Results for films with (100) faces that contain sulfur: surface energy, band gap and ionisation energy

We calculated surface energy, band gap and ionisation energy for 16 films with (100) faces that contain sulfur. The runs used PBEsol in the unnamed code. Results are in the table.

```
crystal	crystal structure	film	surface energy (J/m²)	band gap (eV)	ionisation energy (eV)
Lu4S5O(100)	C2	4.9 Å	0.71	2.09	5.37
KAuS(100)	Cmcm	12.5 Å	0.20	1.94	4.51
SrCu2SiS4(100)	I-42m	12.3 Å	0.40	1.55	4.82
InTlS2(100)	I4/mcm	3.9 Å	0.23	1.49	5.65
Sr2MgB2S6(100)	C2/m	14.5 Å	0.50	1.46	4.45
Cd3SeS2(100)	Imm2	10.4 Å	0.40	1.43	5.85
Zn5TeSe2S2(100)	Imm2	6.0 Å	0.44	1.42	5.18
AlAgHg2S4(100)	I-42m	11.5 Å	0.40	1.32	6.35
MgCdHg3S5(100)	Imm2	8.3 Å	0.34	1.14	5.78
InAg2BS4(100)	I-4	8.3 Å	0.69	1.12	5.58
Al2In2S5O(100)	C2	13.6 Å	0.54	0.94	5.68
CdHgS2(100)	Pna2_1	10.8 Å	0.29	0.93	5.71
In2CuAgS4(100)	I-4	8.4 Å	0.82	0.79	5.07
CdHg2Se2S(100)	Cmc2_1	12.8 Å	0.18	0.76	5.59
Ag2S(100)	P4_32_12	4.5 Å	0.44	0.49	4.94
CuSbS2(100)	Pnma	15.0 Å	0.48	0.22	5.10
```

The surface energy ranges from 0.18 J/m² for CdHg2Se2S(100) to 0.82 J/m² for In2CuAgS4(100). In this table the ionisation energy and the surface energy show no clear relation. A similar ionisation energy does not mean a similar surface energy. KAuS(100) and Sr2MgB2S6(100) show 4.51 eV and 4.45 eV, but 0.20 J/m² and 0.50 J/m².